Results for point defects in crystals that contain bismuth: maximum gap near the Fermi level, defect formation energy, maximum shift of a host atom and outward shift of the neighbours

This page collects calculated maximum gap near the Fermi level, defect formation energy, maximum shift of a host atom and outward shift of the neighbours for 8 point defects in crystals that contain bismuth. The calculations used PBEsol as implemented in VASP 6.6.1.

```
crystal    crystal structure                                                       defect  max. gap near the Fermi level (eV)  defect formation energy (eV)  max. shift of a host atom (Å)  mean outward shift of neighbours (Å)
Al4Bi2O9                Pbam                                 Bi vacancy, cell of 29 atoms                                 3.0                           7.1                            0.5                                  0.22
Li2NbBiO6                 R3                   Li vacancy (site 2 of 2), cell of 39 atoms                                 1.4                           5.4                            0.2                                  0.11
BiSbO4                  C2/c                          Bi-on-Sb antisite, cell of 36 atoms                                 2.1                           2.5                            0.1                                  0.10
BiSbSe3                    –  Se vacancy (next to 3 Bi and 3 Sb), sheet, cell of 34 atoms                                 0.4                           1.8                            0.1                                 -0.11
TlBiS2                  R-3m                                  S vacancy, cell of 27 atoms                                 0.6                           1.7                            0.2                                 -0.08
BiSb3Se6                   –            Se vacancy (site 1 of 6), sheet, cell of 19 atoms                                 0.3                           1.4                            0.1                                 -0.06
BiSb3Te6                   –            Te vacancy (site 1 of 6), sheet, cell of 19 atoms                                 0.4                           1.2                            0.2                                 -0.09
Sc3BiO6                   R3                          Sc-on-Bi antisite, cell of 40 atoms                                 3.2                          -5.6                            0.3                                 -0.17
```

- The outward shift of the neighbours mostly follows the defect formation energy. A crystal whose defect formation energy is higher usually also has a larger outward shift of the neighbours.
- Compare the Se vacancy in BiSbSe3 and the Se vacancy in BiSb3Se6: the defect formation energy of the Se vacancy in BiSbSe3 is higher (1.8 eV against 1.4 eV), while its outward shift of the neighbours of -0.11 Å is smaller than the -0.06 Å of the Se vacancy in BiSb3Se6.
- Across the table the defect formation energy ranges from -5.6 eV for the Sc-on-Bi antisite in Sc3BiO6 to 7.1 eV for the Bi vacancy in Al4Bi2O9.

The defects are neutral, and their energies are for atoms exchanged with the pure elements.